**Density of states near the Fermi level and change in volume per atom of point defects in crystals that contain iridium**

The density of states near the Fermi level and change in volume per atom given below for 12 point defects in crystals that contain iridium come from calculations with LAK in VASP.

| crystal | crystal structure | defect | DOS within 0.4 eV of the Fermi level (states/eV per atom) | change in volume (%) |
|---|---|---|---|---|
| Ti6Al16Ir7 | Fm-3m | Nb-doped, cell of 29 atoms | 0.4 | 0.038 |
| IrO2 | rutile | 12.5% C | 0.4 | 1.779 |
| Ti2PtIrSi4 | Pm | 12.5% Hf, +1.5% biaxial strain in the (100) plane | 0.4 | 0.779 |
| IrSn2 | fluorite | 25% Sb | 0.2 | 0.903 |
| IrRu3O8 | Pmmm | Sb-doped, cell of 24 atoms | 0.5 | 1.567 |
| PtIr | Pmmn | Au-doped, cell of 32 atoms | 1.2 | 0.571 |
| PdIr2W | P-6m2 | Pt-doped, +0.75% biaxial strain in the (0001) plane, cell of 36 atoms | 0.6 | -0.015 |
| PdPtIr2Si4 | Pm | 25% In | 0.2 | 10.557 |
| Pt3IrSi3Ge | Pm | 16.7% Ga | 0.3 | 1.548 |
| Al3Ir | P6_3/mmc | 25% Pt | 0.1 | 0.417 |
| IrRuO4 | Cmmm | P-doped, −1.5% biaxial strain in the (100) plane, cell of 24 atoms | 0.5 | 3.932 |
| Ir3WO8 | Immm | Bi-doped, cell of 24 atoms | 0.4 | 4.444 |

The density of states near the Fermi level does not follow the change in volume per atom in any evident way here. The mean change in volume per atom is 4.295 % among the 3 crystals that contain silicon and 1.515 % among those that do not.